**A survey of density, formation energy and band gap in crystals that contain magnesium**

Here we compare 8 crystals that contain magnesium in terms of their density, formation energy and band gap. The values were computed with TPSS, using VASP 6.6.1.

\begin{tabular}{lrrr}
\hline
crystal & density (g/cm³) & formation energy (eV/atom) & band gap (eV) \\
\hline
MgO (P6\_3mc) & 2.8 & -2.68 & 3.574 \\
Mg6SiSn2 (Immm) & 3.1 & -0.17 & 0.000 \\
Mg3CdSe4 (Cm) & 3.8 & -1.16 & 2.139 \\
MgSnAsP (I2\_12\_12\_1) & 3.9 & -0.36 & 1.002 \\
MgSiO3 (R3c) & 3.9 & -2.74 & 5.546 \\
MgSnSbP (I2\_12\_12\_1) & 4.1 & -0.22 & 0.529 \\
MgGeN2 (P3m1) & 4.3 & -0.44 & 0.221 \\
MgSnBiP (I2\_12\_12\_1) & 5.2 & -0.14 & 0.000 \\
\hline
\end{tabular}

A clear group trend appears in MgSnAsP 1.002 eV, MgSnSbP 0.529 eV, MgSnBiP 0.000 eV, where the band gap decreases step by step as one element moves down its group. The formation energy and the band gap broadly run against each other: where the formation energy is higher, the band gap is usually smaller. Compare MgSnAsP with MgGeN2. Although MgSnAsP has the higher formation energy (-0.36 eV/atom versus -0.44 eV/atom), its band gap of 1.002 eV is larger than that of MgGeN2, which is 0.221 eV.